## Crystals that contain boron and their densities

We calculated the densities of 12 crystals that contain boron with PBE+D3(BJ). The runs were done in SIESTA 5.4.2. The table shows the results. The mean atomic mass comes from the formula, not from the calculations.

| crystal | mean atomic mass (u) | density (g/cm³) |
|---|---|---|
| B3P2N (Imm2) | 18.06 | 3.135 |
| Zn6AlGa2BN8 (P1) | 37.87 | 4.767 |
| GaBAsN (P-6m2) | 42.37 | 4.117 |
| Ga3B3Sb4As2 (Cm) | 73.21 | 5.657 |
| BP (zinc blende) | 20.89 | 2.963 |
| Al3BN4 (P-43m) | 18.47 | 3.318 |
| BN (zinc blende) | 12.41 | 3.472 |
| GaBP2 (P-4m2) | 35.62 | 3.767 |
| Zn3GaBN4 (Cc) | 36.97 | 5.005 |
| AlB3P4 (P-43m) | 22.91 | 2.752 |
| AlBP2 (P-4m2) | 24.93 | 2.616 |
| GaB2P3 (Cmc2_1) | 30.71 | 3.569 |

The density and the mean atomic mass tend to rise together. A higher density mostly goes with a higher mean atomic mass. The tendency does not hold for BN and AlBP2. The density of BN is higher (3.472 g/cm³, against 2.616 g/cm³ for AlBP2). Its mean atomic mass is lower (12.41 u, against 24.93 u).

AlBP2 has heavier atoms, yet it is less dense than BN. The reason is that its atoms take up more room. The volume per atom is 15.82 Å³ for AlBP2 and 5.93 Å³ for BN. The largest value of the density is 5.657 g/cm³, for Ga3B3Sb4As2. The smallest is 2.616 g/cm³, for AlBP2.